**The minimum direct gap and electronic permittivity of crystals that contain bromine**

For 19 crystals that contain bromine, the following table gives the minimum direct gap and electronic permittivity as calculated with PBE+D3(BJ) in VASP.

| crystal | structure | minimum direct gap (eV) | electronic relative permittivity |
|---|---|---|---|
| BiBr3 | P-31m | 2.59 | 4.946 |
| BeBrCl | Pbam | 5.96 | 2.854 |
| HfBrN | Pmmn | 2.13 | 5.412 |
| CdHgI2Br2 | Pmm2 | 1.42 | 4.911 |
| CaBr2 | rutile | 4.44 | 3.182 |
| ZnSnBr6 | R3 | 1.96 | 4.462 |
| Sb2S2IBr | Pmn2_1 | 1.74 | 9.908 |
| SbBrO | P4/nmm | 1.98 | 7.375 |
| CdSnBr6 | R3 | 1.92 | 4.280 |
| ZrAsBr | P3m1 | 1.60 | 11.934 |
| CaBr2 | CdI2 type | 4.65 | 3.202 |
| SbBr3 | R-3 | 2.29 | 5.332 |
| Ca2H2BrCl | P4mm | 3.99 | 3.986 |
| ZnCdI2Br2 | Pmm2 | 2.05 | 4.265 |
| BiBr3 | C2/m | 2.69 | 4.829 |
| Sb2IBrO2 | P4mm | 1.64 | 8.266 |
| LiCuBr2 | P-4m2 | 1.84 | 4.075 |
| GaSBr | Pmmn | 1.47 | 6.374 |
| AuBr | I4_1/amd | 1.75 | 5.643 |

As a rule of thumb, the minimum direct gap tends to be smaller where the electronic permittivity is higher. There are exceptions. Not all crystals follow this pattern. The electronic permittivity is higher for BiBr3 (P-31m) (4.946) than for LiCuBr2 (4.075), whereas the minimum direct gap of BiBr3 (P-31m) (2.59 eV) is larger than that of LiCuBr2 (1.84 eV). If we split the table, the 3 crystals that contain calcium come to a mean minimum direct gap of 4.36 eV, against 2.19 eV for all others.